### Band gap, effective hole mass and mean nearest-neighbour distance for a set of crystals that contain cadmium

We calculated the band gap, effective hole mass and mean nearest-neighbour distance of 9 crystals that contain cadmium with LDA. The calculations used CP2K 2026.2. The table gives the results.

| crystal | band gap (eV) | hole mass (mₑ) | mean nearest-neighbour distance (Å) |
|---|---|---|---|
| TiCdH2O4 (Pm) | 2.269 | 1.003 | 1.40 |
| CdCO3 (R-3c) | 2.817 | 1.552 | 1.48 |
| Zn3CdHgS5 (R3m) | 0.596 | 0.348 | 2.35 |
| Cs2CdPbF6 (R-3m) | 2.971 | 1.524 | 2.43 |
| ZnCdSe4 (P2_1/c) | 0.516 | 0.339 | 2.47 |
| Mg2Zn2CdSe5 (I-4m2) | 1.270 | 0.307 | 2.49 |
| La2CdS4 (spinel) | 0.730 | 0.629 | 2.66 |
| Cd3SnBr8 (P-6m2) | 1.403 | 1.357 | 2.84 |
| CdI2 (P6_3mc) | 2.067 | 0.917 | 2.96 |

Band gap and effective hole mass mostly rise together. A larger band gap usually comes with a larger effective hole mass. Mg2Zn2CdSe5 and Zn3CdHgS5 go against this trend. The band gap of Mg2Zn2CdSe5 is larger (1.270 eV against 0.596 eV). Yet its effective hole mass is smaller: 0.307 mₑ against 0.348 mₑ.

Calculations of this kind cannot confirm that each crystal can be made. Some of them exist only on paper.